# Calculated minimum direct gap, ionisation energy and mean nearest-neighbour distance of films with (100) faces that contain selenium

This table holds calculated minimum direct gap, ionisation energy and mean nearest-neighbour distance for 14 films with (100) faces that contain selenium. The method was PBE, run in GPAW.

```
crystal,crystal structure,film,minimum direct gap (eV),ionisation energy (eV),mean nearest-neighbour distance (Å)
Pb6SeS5(100),C2/m,19.2 Å,0.2,4.278,2.87
Sn3TeSe2(100),Immm,8.7 Å,0.4,4.352,2.84
Te5Se(100),C2,17.5 Å,0.6,4.998,2.75
Sc2GeTe2Se2(100),Imm2,8.6 Å,0.6,4.626,2.68
Pb3TeSe2(100),Immm,9.6 Å,0.8,4.566,3.02
BiSbSe3(100),Pnma,17.4 Å,1.0,5.318,2.72
GeSe2(100),Fdd2,12.8 Å,1.2,5.419,2.37
TlBiSeS(100),C2/m,7.5 Å,1.2,4.393,2.93
Bi2Se3(100),Pnma,5.8 Å,1.2,5.509,2.77
Ge4Se5S3(100),C2,15.3 Å,1.4,5.749,2.31
Cd5Te2Se3(100),Imm2,6.8 Å,1.4,5.495,2.67
ScSnSe2I(100),I-4m2,4.5 Å,1.7,5.726,2.64
Ga2SeS2(100),Imm2,5.6 Å,1.8,5.925,2.27
Zr2Ti2SeO7(100),–,"8 Å, Se at the surface",2.5,6.964,1.97
```

The ionisation energy tends to follow the minimum direct gap. It is mostly higher where the minimum direct gap is larger. TlBiSeS(100) is an exception. Its minimum direct gap is larger than that of Te5Se(100), 1.2 eV against 0.6 eV. Yet its ionisation energy is lower, 4.393 eV against 4.998 eV.

5 crystals in the table contain tellurium. Their mean minimum direct gap is 0.8 eV. The others average 1.4 eV. The minimum direct gap is largest for Zr2Ti2SeO7(100) and smallest for Pb6SeS5(100). The values are 2.5 eV and 0.2 eV.